### Calculated shear modulus, bulk modulus and transverse speed of sound of crystals of three elements

The table lists the shear modulus, bulk modulus and transverse speed of sound of 16 crystals of three elements. All values were calculated with LDA in CP2K 2026.2.

```
crystal                    shear modulus (GPa)  bulk modulus (GPa)  transverse speed of sound (km/s)
RbBiO3 (cubic perovskite)                 74.2                  94                               3.2
Y2InN3 (P-3m1)                           101.6                 183                               3.8
B4SbAs3 (P-43m)                          120.8                 132                               4.6
Si3SnC2 (P321)                           102.5                 144                               4.8
AlIn3N4 (P-43m)                           68.0                 158                               3.3
GaAlP2 (P3m1)                             51.2                  89                               3.9
AlGaS3 (R3c)                              47.6                 104                               3.6
GaAlP2 (P-4m2)                            52.5                  89                               4.0
Ca2AlSb (Amm2)                            27.8                  45                               2.8
Al4AsP3 (P-43m)                           47.6                  85                               4.1
GeSn2Se4 (C2/m)                           18.7                  51                               1.8
AlGa2P3 (I-4m2)                           53.7                  90                               3.9
Pb3Se2S (Immm)                            34.7                  61                               2.0
Ga4SbAs3 (P-43m)                          40.2                  67                               2.7
Al3Sb2P (Imm2)                            36.9                  65                               3.1
Ti4CN3 (Pm-3m)                           232.5                 318                               6.5
```

At the top of the range in shear modulus stands Ti4CN3, with 232.5 GPa. At the bottom stands GeSn2Se4, with 18.7 GPa. In most cases, a higher bulk modulus goes with a higher shear modulus. Compare AlGaS3 with GaAlP2 (P-4m2). The bulk modulus is higher for AlGaS3 (104 GPa) than for GaAlP2 (P-4m2) (89 GPa). Still, the shear modulus of AlGaS3 is lower, at 47.6 GPa against 52.5 GPa. The same holds for Y2InN3 and B4SbAs3. The bulk modulus of Y2InN3 is 183 GPa, and that of B4SbAs3 is 132 GPa. So Y2InN3 has the higher bulk modulus. But the shear modulus of Y2InN3 is lower, with 101.6 GPa against 120.8 GPa.